## Crystals of space group P4mm that contain nitrogen: lattice parameter a, formation energy and density of states near the Fermi level

All values in the table are calculated results: the lattice parameter a, formation energy and density of states near the Fermi level of 7 crystals of space group P4mm that contain nitrogen, obtained with r2SCAN in the unnamed plane-wave code.

| crystal | a (Å) | formation energy (eV/atom) | DOS within 0.2 eV of the Fermi level (states/eV per atom) |
|---|---|---|---|
| TiVCN | 2.97 | −1.18 | 0.55 |
| TiTaNb2N4 | 3.06 | −1.31 | 0.43 |
| Nb2Cr2CN | 3.05 | −0.56 | 0.40 |
| ZrTi2TaN4 | 3.10 | −1.68 | 0.39 |
| Hf2CrWN2 | 3.14 | −1.19 | 0.38 |
| TaWMo2N2 | 3.06 | −0.53 | 0.35 |
| Nb2W2CN | 3.14 | −0.62 | 0.31 |

Crystals with a higher density of states near the Fermi level mostly have a smaller lattice parameter a. ZrTi2TaN4 and TaWMo2N2 depart from this pattern. The density of states near the Fermi level is higher for ZrTi2TaN4 (0.39 states/eV per atom) than for TaWMo2N2 (0.35 states/eV per atom), yet the lattice parameter a of ZrTi2TaN4, at 3.10 Å, is larger than the 3.06 Å found for TaWMo2N2. For the 3 crystals in the table that contain tungsten, the mean lattice parameter a comes to 3.11 Å. For all the others it is 3.04 Å.